I computed maximum gap near the Fermi level, change in volume per atom and distance to the site's neighbours for 13 sulfur-doped crystals with GFN1-xTB, using tblite 0.8.0. The results are in the table.

| crystal | crystal structure | defect | max. gap near the Fermi level (eV) | change in volume (%) | mean distance to neighbours (Å) |
|---|---|---|---|---|---|
| Si3N4 | I-43d | S-doped, cell of 28 atoms | 3.07 | 4.4 | 2.20 |
| WMo2Se6 | Cm | S-doped, cell of 27 atoms | 1.21 | −0.7 | 2.43 |
| B2PN | Cm | S-doped, cell of 24 atoms | 0.95 | 6.9 | 1.98 |
| WSe2 | P6_3/mmc | S-doped, cell of 24 atoms | 1.34 | −0.7 | 2.42 |
| B3PN2 | Cm | S-doped, cell of 36 atoms | 1.72 | 4.0 | 1.92 |
| CuCl | zinc blende | S-doped, cell of 32 atoms | 1.62 | −0.4 | 2.27 |
| AgCl | rock salt | S-doped, cell of 32 atoms | 1.48 | −0.7 | 2.59 |
| BAs | zinc blende | S-doped, cell of 32 atoms | 1.39 | −0.7 | 2.01 |
| BN | wurtzite | S-doped, cell of 36 atoms | 6.85 | 4.7 | 1.77 |
| B6AsP5 | Cm | S-doped, cell of 36 atoms | 1.97 | 0.2 | 2.02 |
| BP | I-4m2 | S-doped, +1.6% biaxial strain in the (001) plane, cell of 32 atoms | 1.99 | −0.3 | 2.02 |
| B3P2N | Cmc2_1 | S-doped, cell of 48 atoms | 1.46 | 3.6 | 1.89 |
| MgAg6Cl8 | Fm-3m | S-doped, cell of 30 atoms | 1.59 | −1.2 | 2.61 |

S-doped B2PN has the largest change in volume per atom in the table, 6.9 %. S-doped MgAg6Cl8 has the smallest, −1.2 %. Where the distance to the site's neighbours is larger, the change in volume per atom is mostly smaller. One exception: S-doped Si3N4 has a larger distance to the site's neighbours than S-doped BAs, 2.20 Å against 2.01 Å, but its change in volume per atom is larger, 4.4 % against −0.7 %. A further case is S-doped B2PN and S-doped B3P2N. S-doped B2PN has a larger distance to the site's neighbours than S-doped B3P2N (1.98 Å vs. 1.89 Å), while its change in volume per atom is larger (6.9 % vs. 3.6 %). S-doped B2PN and S-doped BAs have nearly the same distance to the site's neighbours, 1.98 Å and 2.01 Å, but clearly different changes in volume per atom: 6.9 % and −0.7 %. 5 crystals contain nitrogen. Their change in volume per atom averages 4.7 %, against −0.6 % for the remaining ones.